The table that follows gives calculated values of formation energy and density for 16 crystals that contain aluminium. All calculations were run in SevenNet 0.13.0 with SevenNet-0.

```
crystal     structure  formation energy (eV/atom)  density (g/cm³)
ZrTiAl4O10       Amm2                      -3.072            3.838
InAlN2           C2/m                      -0.308            6.417
Al3Co2Rh        P-3m1                      -0.775            6.736
Al5BN6           P3m1                      -1.254            3.212
AlAgSe2           R3m                      -0.494            4.691
AlInO3       P6_3/mmc                      -2.305            5.597
Al5Co3Cu4        Cmm2                      -0.057            5.901
Al4GaB3P8          Cm                      -0.290            2.770
TiAl2Cu        P4/mmm                      -0.369            4.618
AlGaO3         I4/mcm                      -2.046            4.853
Al5Cu4Ag           Cm                      -0.181            5.582
TaAlO4           Pnc2                      -2.922            7.227
Al2InN3        Cmc2_1                      -0.939            4.804
ScAlB2N4         P3m1                      -0.911            3.451
Al4CuRu          I422                      -0.432            4.877
AlGa2SbN2        P3m1                      -0.357            5.314
```

Ordering the crystals by density does not bring any clear order into their values of formation energy. Of the crystals listed, Al5Co3Cu4 has the highest formation energy, at -0.057 eV/atom, and ZrTiAl4O10 the lowest, at -3.072 eV/atom.